The table lists the shear modulus, bulk modulus and formation energy of 11 crystals of space group P1. All values were calculated with MACE-MPA-0+D3(BJ) in MACE.

| crystal | shear modulus (GPa) | bulk modulus (GPa) | formation energy (eV/atom) |
|---|---|---|---|
| Mg3ZnSi2Ge2O12 | 69.9 | 119 | -2.55 |
| Na2ZnSnO4 | 56.8 | 101 | -1.85 |
| Be2SiGeAs2P2 | 49.2 | 95 | -0.25 |
| NaCa2LiSi2H2O8 | 45.6 | 77 | -2.68 |
| SiGe2PbN4O2 | 35.7 | 63 | -0.66 |
| Zn2Ag4Si2S5O3 | 15.6 | 56 | -0.92 |
| GaInP6O18 | 40.5 | 55 | -2.29 |
| P8TeSe11 | 10.3 | 20 | 0.03 |
| P8Se11O | 9.2 | 18 | -0.11 |
| ZrHfBr2Cl6 | 7.3 | 13 | -1.96 |
| ZrHfBr6Cl2 | 7.3 | 12 | -1.80 |

A higher shear modulus tended to go with a higher bulk modulus in this table. GaInP6O18 and SiGe2PbN4O2 did not fit this. The shear modulus of GaInP6O18 was higher (40.5 GPa against 35.7 GPa), but its bulk modulus, 55 GPa, was lower than the 63 GPa of SiGe2PbN4O2. The mean bulk modulus was 92 GPa for the 3 crystals that contain germanium and 44 GPa for the rest.